The table below lists the maximum shift of a host atom, defect formation energy and outward shift of the neighbours of 7 point defects in crystals that contain antimony, all calculated with SevenNet-0 in SevenNet 0.13.0.

| crystal | crystal structure | defect | max. shift of a host atom (Å) | defect formation energy (eV) | mean outward shift of neighbours (Å) |
|---|---|---|---|---|---|
| BiSbTe2Se | – | Sb vacancy (next to 1 Se and 5 Te), sheet, cell of 19 atoms | 1.49 | 1.1 | -0.049 |
| GaSb | I-4m2 | Sb-on-Ga antisite, cell of 32 atoms | 0.38 | 0.1 | 0.115 |
| BiSb3Te3S3 | – | S vacancy (next to 2 Bi and 1 Sb), sheet, cell of 19 atoms | 0.31 | 1.0 | 0.109 |
| Ga5Sb4As | R3m | Ga vacancy (site 1 of 5), cell of 29 atoms | 0.29 | 1.1 | -0.287 |
| GaInSbP | P3m1 | Sb-on-P antisite, −2.4% biaxial strain in the (0001) plane, cell of 36 atoms | 0.27 | 0.5 | 0.212 |
| Bi2Sb4Te9 | – | Sb-on-Te antisite (site 3 of 9), sheet, cell of 30 atoms | 0.11 | 0.7 | -0.053 |
| CoSb3 | Im-3 | Co vacancy, cell of 31 atoms | 0.08 | 0.5 | 0.036 |

At the top of the range, the outward shift of the neighbours of the Sb-on-P antisite in GaInSbP is largest, at 0.212 Å. At the bottom sits the Ga vacancy in Ga5Sb4As, with -0.287 Å. Crystals with a higher defect formation energy mostly have a smaller outward shift of the neighbours, though the trend is not strict. Not every crystal fits, though. The Sb vacancy in BiSbTe2Se has a defect formation energy of 1.1 eV against 0.7 eV for the Sb-on-Te antisite in Bi2Sb4Te9, but its outward shift of the neighbours, at -0.049 Å, is larger than the -0.053 Å of the Sb-on-Te antisite in Bi2Sb4Te9. We consider neutral defects only, with energies given for atoms exchanged with the pure elements.